### Crystals of space group R3c: calculated longitudinal speed of sound, effective electron mass and lattice parameter c

The longitudinal speed of sound, effective electron mass and lattice parameter c shown below for 7 crystals of space group R3c were calculated with PBEsol, with every run done in the unnamed code.

```
crystal,longitudinal speed of sound (km/s),electron mass (mₑ),c (Å)
LuYO3,5.720,0.437,14.825
YInO3,6.032,0.378,14.738
MgTiO3,8.483,1.811,13.694
CdSnO3,5.901,0.151,14.057
ZnSiO3,8.916,0.321,12.380
NaNbO3,6.380,0.852,13.716
ScAlO3,8.948,2.664,13.153
```

The longitudinal speed of sound ranges from 5.720 km/s for LuYO3 to 8.948 km/s for ScAlO3. Crystals with a higher longitudinal speed of sound tend to have a smaller lattice parameter c, though not without exceptions. The rule does not hold for every pair. Although YInO3 has the higher longitudinal speed of sound (6.032 km/s, compared with 5.901 km/s for CdSnO3), its lattice parameter c of 14.738 Å is larger than the 14.057 Å of CdSnO3.